Density of states near the Fermi level, maximum atomic spin moment and degree of spin polarisation near the Fermi level in crystals that contain nickel

Here we look at 7 crystals that contain nickel. The table shows their density of states near the Fermi level, maximum atomic spin moment and degree of spin polarisation near the Fermi level. We calculated these values with r2SCAN, using VASP. Before these calculations, the structures were relaxed. The method used for that step was PBE. The average atomic mass is given for reference. It follows from the formula of each crystal.

```
crystal,structure,DOS within 0.2 eV of the Fermi level (states/eV per atom),mean atomic mass (u),max. spin moment of an atom (μB),degree of spin polarisation (%)
Ni3Pt2,I4/mmm,1.13,113,0.828,67.57
Fe2Co3Ni3,P-4m2,0.66,58,3.032,61.58
Al3CoNiIr,P4mm,0.30,65,0.853,20.08
CdNiS2,R3m,0.43,59,1.262,43.20
MnCoNiGe,F-43m,0.26,61,3.726,27.22
MnCoNi2,Pmmm,0.54,58,3.619,44.56
Ni2Pt,CdI2 type,1.17,104,0.858,71.64
```

A pattern appears when we sort by degree of spin polarisation near the Fermi level. As the degree of spin polarisation near the Fermi level becomes higher, the density of states near the Fermi level mostly becomes higher. Some crystals may break the pattern. Here is one exception. The degree of spin polarisation near the Fermi level of MnCoNiGe is 27.22 %, and that of Al3CoNiIr is 20.08 %. So MnCoNiGe has the higher degree of spin polarisation near the Fermi level. But the density of states near the Fermi level of MnCoNiGe is lower: 0.26 states/eV per atom, compared with 0.30 states/eV per atom for Al3CoNiIr.